Results for point defects in crystals that contain oxygen: maximum atomic spin moment and maximum gap near the Fermi level

The table lists the maximum atomic spin moment and maximum gap near the Fermi level of 19 point defects in crystals that contain oxygen, as calculated with PBEsol in VASP 6.6.1.

```
crystal    crystal structure                                                                 defect  max. spin moment of an atom (μB)  max. gap near the Fermi level (eV)
GdOF                    R-3m                                      Gd interstitial, cell of 25 atoms                               7.2                               2.763
HfSiO4                  P2_1                                             Fe-doped, cell of 24 atoms                               3.0                               1.301
SrCu2O2             I4_1/amd                                                               12.5% Co                               1.7                               0.511
MgZnGe2O6                 R3                      Zn-on-Ge antisite (site 2 of 2), cell of 40 atoms                               0.2                               2.694
Li2AlGaO4             C222_1                                                               12.5% Ti                               0.6                               3.847
GaBO3                   R-3c                                            B vacancy, cell of 39 atoms                               0.7                               3.082
LuScTi2O7                 C2                                                                16.7% V                               0.8                               2.735
SrTiO3                P4/mmm  Ti vacancy, +1.5% biaxial strain in the (001) plane, cell of 29 atoms                               0.4                               2.341
Hf2TiVO8                  Pm                                              P-doped, cell of 24 atoms                               0.8                               0.826
La3ScO6                 Amm2                                                                8.33% F                               0.1                               3.388
NaCoO2                  R-3m                                           Co vacancy, cell of 27 atoms                               0.4                               0.426
AlGaO3                    Cm                                                                5.56% P                               0.3                               0.951
ZrO2                    Ccce    Zr vacancy, +2% biaxial strain in the (110) plane, cell of 23 atoms                               0.5                               3.103
LaGaO3                  Imma                                           La vacancy, cell of 29 atoms                               0.4                               3.442
CuCrO2                  C2/m                                             Sc-doped, cell of 32 atoms                               2.7                               1.163
Mg2SnO4               spinel                                           Mg vacancy, cell of 27 atoms                               0.3                               1.604
TaVO5                   Pnma                                       H interstitial, cell of 29 atoms                               0.4                               1.646
MgZn7O8                 Amm2                                                                4.17% N                               0.3                               0.615
MgZn2O3                   R3                                             Cu-doped, cell of 24 atoms                               0.6                               0.768
```

No consistent tendency links the maximum gap near the Fermi level to the maximum atomic spin moment among the listed crystals. Li2AlGaO4 with 12.5% Ti shows the largest maximum gap near the Fermi level of the table and the Co vacancy in NaCoO2 the smallest.